The table below lists the electron affinity, band gap, mean nearest-neighbour distance and surface energy of 12 films that contain chlorine, all calculated with PBE in GPAW.

```
crystal         crystal structure    film  electron affinity (eV)  band gap (eV)  mean nearest-neighbour distance (Å)  surface energy (J/m²)
Cs2PbCl6(110)               Fm-3m   7.7 Å                   5.616           1.67                               2.7968                   0.07
K2PdCl6(111)                Fm-3m  11.5 Å                   5.541           1.31                               2.5769                   0.06
CsKSnCl6(110)               F-43m  14.9 Å                   4.552           2.68                               2.6989                   0.06
Na3Ag2Cl5(100)               C2/m  17.2 Å                   4.272           2.36                               2.6906                   0.37
Na3I2Cl(11-20)              P-3m1   8.8 Å                   2.411           3.40                               2.9186                   0.18
Li2ICl(11-20)                R-3m   4.0 Å                   2.079           4.38                               2.4149                   0.06
BaCl2(111)               fluorite   4.3 Å                   1.999           5.01                               3.2201                   0.18
NaCl(110)               rock salt  14.1 Å                   1.952           4.31                               2.7808                   0.32
K3BrCl2(11-20)              P-6m2   4.5 Å                   1.809           4.58                               3.0024                   0.17
K2BrCl(11-20)                R-3m   6.9 Å                   1.719           3.77                               3.1785                   0.24
LiCl(110)               rock salt  20.0 Å                   1.575           5.17                               2.4960                   0.30
KCl(110)                rock salt  11.3 Å                   1.476           4.30                               3.1098                   0.26
```

Cs2PbCl6(110) tops the list for electron affinity with 5.616 eV, while KCl(110) comes last with 1.476 eV. As a rule, the electron affinity falls as the band gap rises in this table. The tendency has exceptions, among them BaCl2(111) and KCl(110). Although the band gap of BaCl2(111) is larger, at 5.01 eV against 4.30 eV, its electron affinity is larger: 1.999 eV against 1.476 eV.